# Results for point defects in crystals that contain silicon: defect formation energy, density of states near the Fermi level and maximum shift of a host atom

For 18 point defects in crystals that contain silicon, the defect formation energy, density of states near the Fermi level and maximum shift of a host atom were computed at the PBE level in the unnamed plane-wave code and are listed here.

| crystal | crystal structure | defect | defect formation energy (eV) | DOS within 0.4 eV of the Fermi level (states/eV per atom) | max. shift of a host atom (Å) |
|---|---|---|---|---|---|
| WMoSi2Ge2 | Cm | Ge-on-Si antisite (next to 5 Ge, 2 Mo and 3 W), cell of 36 atoms | 0.558 | 0.20 | 0.03 |
| CoNi3Si8 | R-3m | Si vacancy (site 1 of 4), cell of 35 atoms | 1.094 | 0.26 | 0.06 |
| Ni7IrSi6Ge2 | Pm | Si-on-Ge antisite (next to 1 Ir, 5 Ni and 2 Si), cell of 32 atoms | -0.501 | 0.30 | 0.07 |
| TaW3Si7Ge | Cm | W vacancy (site 2 of 3), cell of 35 atoms | 3.232 | 0.23 | 0.11 |
| VSi2 | P6_422 | V vacancy, cell of 26 atoms | 1.718 | 0.44 | 0.12 |
| HfTi7Si8 | Pm | Si vacancy (site 3 of 8), cell of 31 atoms | 2.486 | 0.54 | 0.17 |
| Ti3WSi3Ge | Pm | Ti vacancy (next to 2 Ge, 4 Si and 6 Ti), cell of 31 atoms | 2.618 | 0.69 | 0.18 |
| ZrSi | Pnma | C interstitial, cell of 33 atoms | 1.725 | 0.33 | 0.20 |
| V5Si3 | P6_3/mcm | V vacancy (15-fold site), cell of 31 atoms | 2.387 | 0.81 | 0.24 |
| Ti2SiGe | C2/m | Ti-on-Ge antisite, cell of 32 atoms | 0.350 | 0.70 | 0.30 |
| TaSi4C5 | P3m1 | Si interstitial, cell of 41 atoms | 2.804 | 0.20 | 0.30 |
| Co3NiSi8 | I4/mmm | O interstitial, cell of 25 atoms | -0.575 | 0.24 | 0.35 |
| NiPdSi2 | Pmc2_1 | O interstitial, cell of 33 atoms | 0.109 | 0.29 | 0.42 |
| Ni3IrSi4 | Pm | Ir interstitial, cell of 33 atoms | 2.057 | 0.29 | 0.45 |
| Si13C3 | Pm | Cu interstitial, cell of 33 atoms | 0.675 | 0.14 | 0.59 |
| SiGe2Pb | R3m | Pb vacancy, cell of 27 atoms | 0.316 | 0.29 | 0.85 |
| BaSi2 | CdI2 type | Ba interstitial, cell of 55 atoms | 5.027 | 0.39 | 0.94 |
| Si2GeSn | R3m | Sn interstitial, cell of 53 atoms | 2.519 | 0.14 | 1.57 |

In this table, the density of states near the Fermi level and the maximum shift of a host atom showed no clear relation to each other. The largest maximum shift of a host atom in the table was found for the Sn interstitial in Si2GeSn, at 1.57 Å. The smallest maximum shift of a host atom was that of the Ge-on-Si antisite in WMoSi2Ge2, at 0.03 Å.

The defects were neutral, and their energies are for atoms exchanged with the pure elements.